Below are basal-plane lattice thermal conductivity at 300 K and density for 13 crystals of space group R-3m, as obtained from calculations with r2SCAN in VASP. Mean atomic masses are derived from the formulas, not from the calculations.

\begin{tabular}{lrrr}
\hline
crystal & basal-plane lattice thermal conductivity at 300 K (W/(m K)) & density (g/cm³) & mean atomic mass (u) \\
\hline
Mg2ZnCdO4 & 9 & 5.830 & 36.30 \\
Al2CO & 16 & 3.447 & 20.49 \\
BP & 389 & 2.971 & 20.89 \\
Mg3Zn2O5 & 13 & 4.984 & 28.37 \\
CsScSe2 & 3 & 4.743 & 83.95 \\
CsYSe2 & 3 & 4.830 & 94.94 \\
Mg3Cd2O5 & 10 & 5.802 & 37.77 \\
Sc2AlIn2N5 & 9 & 6.117 & 41.66 \\
KBiTe2 & 2 & 5.610 & 125.82 \\
CsLaSe2 & 2 & 4.891 & 107.44 \\
BAs & 236 & 5.130 & 42.87 \\
MgHfN2 & 23 & 8.616 & 57.70 \\
MgO & 24 & 3.595 & 20.15 \\
\hline
\end{tabular}

The mean atomic mass of Al2CO (20.49 u) is close to that of BP (20.89 u), while their basal-plane lattice thermal conductivities at 300 K are 16 W/(m K) and 389 W/(m K). Mean atomic mass and basal-plane lattice thermal conductivity at 300 K tend to move in opposite directions here. Crystals with a higher mean atomic mass mostly show a lower basal-plane lattice thermal conductivity at 300 K. The tendency does not hold for BAs compared with Mg3Zn2O5. With mean atomic mass values of 42.87 u and 28.37 u, their basal-plane lattice thermal conductivities at 300 K are 236 W/(m K) and 13 W/(m K), so the basal-plane lattice thermal conductivity at 300 K of BAs is higher.